This table contains 10 point defects in crystals that contain nitrogen with their change in volume per atom and distance to the site's neighbours, calculated with PBE in Quantum ESPRESSO.

```
crystal    crystal structure                                          defect  change in volume (%)  mean distance to neighbours (Å)
Zr3N4                  Fd-3m                                        16.7% Al                  −3.6                           1.9996
NbN                NiAs type                                        12.5% Ti                  −1.3                           2.1910
Sc3In2N5                C2/m                      Zn-doped, cell of 30 atoms                  −1.1                           2.3253
YSc7N8                  R-3m                                         12.5% O                  −0.5                           2.3616
ScN                     R-3m  12.5% O, +2% biaxial strain in the (111) plane                  −0.3                           2.3100
MoN                 P6_3/mmc                                           25% O                   1.8                           2.3019
AlGa5P2N4               P3m1                                           25% O                   3.4                           2.0798
Ga4P3N                 P-43m                      Si-doped, cell of 32 atoms                   3.7                           2.4198
YSc2N3                  Immm                      Si-doped, cell of 30 atoms                   4.4                           2.5558
Sc3GaN4               P4/mmm                                        12.5% Si                  13.9                           2.4483
```

Of all entries, Si-doped YSc2N3 has the largest distance to the site's neighbours, at 2.5558 Å, and Zr3N4 with 16.7% Al the smallest, at 1.9996 Å. In most cases, the larger the change in volume per atom, the larger the distance to the site's neighbours. AlGa5P2N4 with 25% O departs from the tendency relative to Zn-doped Sc3In2N5: change in volume per atom 3.4 % against −1.1 %, distance to the site's neighbours 2.0798 Å against 2.3253 Å. Its distance to the site's neighbours is thus smaller although its change in volume per atom is larger. For the 5 entries that contain scandium, the mean distance to the site's neighbours is 2.4002 Å. It is 2.1984 Å for all other entries.